We calculated the ionisation energy, electron affinity and minimum direct gap of 15 films with (110) faces. The method was HSE06@PBE, and the runs were done in GPAW 26.7.0. One point on the geometry. The structures come from an earlier relaxation with PBEsol.

| crystal | crystal structure | film | ionisation energy (eV) | electron affinity (eV) | minimum direct gap (eV) |
|---|---|---|---|---|---|
| Si3GeC2(110) | C222_1 | 9.1 Å | 4.939 | 3.99 | 1.31 |
| Cs2InAgF6(110) | Fm-3m | 9.6 Å | 7.654 | 3.44 | 4.22 |
| SnC(110) | zinc blende | 10.7 Å, H-capped | 4.915 | 2.43 | 2.48 |
| SrF2(110) | – | 8 Å, Sr at the surface | 8.389 | 0.82 | 7.57 |
| ZnSnSbAs(110) | – | 9 Å, As at the surface | 4.986 | 4.26 | 1.08 |
| SnS2(110) | I-42d | 10.2 Å | 7.242 | 4.65 | 2.60 |
| ZrO2(110) | I4_1/amd | 5.6 Å | 7.920 | 2.10 | 5.82 |
| TlBr(110) | rock salt | 9.3 Å | 5.940 | 2.51 | 3.45 |
| Cs2RbI3(110) | I4/mmm | 11.3 Å | 6.144 | 1.31 | 4.84 |
| Sr2InPO6(110) | Fm-3m | 10.9 Å | 6.516 | 4.69 | 1.82 |
| KF(110) | rock salt | 20.6 Å | 7.426 | 0.75 | 6.68 |
| Na2Te(110) | antifluorite | 10.2 Å | 5.198 | 2.34 | 2.86 |
| AlGaInAs3(110) | C222_1 | 16.5 Å | 4.959 | 4.19 | 0.78 |
| Al3P2N(110) | – | 12 Å, N at the surface | 5.266 | 3.95 | 1.32 |
| In2AsP(110) | I-42d | 8.4 Å | 5.390 | 3.74 | 1.65 |

In the table, SrF2(110) has the largest minimum direct gap. That value is 7.57 eV. At the other end sits AlGaInAs3(110), with 0.78 eV. Now compare the electron affinity with the minimum direct gap. Crystals whose electron affinity is larger mostly have a smaller minimum direct gap. This is a tendency, not a strict rule. Compare SnS2(110) with Al3P2N(110). The electron affinity is 4.65 eV for SnS2(110) and 3.95 eV for Al3P2N(110). The minimum direct gap is 2.60 eV for SnS2(110) and 1.32 eV for Al3P2N(110). So here the trend breaks, since the minimum direct gap of SnS2(110) is larger. Take the 3 crystals that contain fluorine as one group. Their minimum direct gap averages 6.16 eV. Everything else averages 2.50 eV.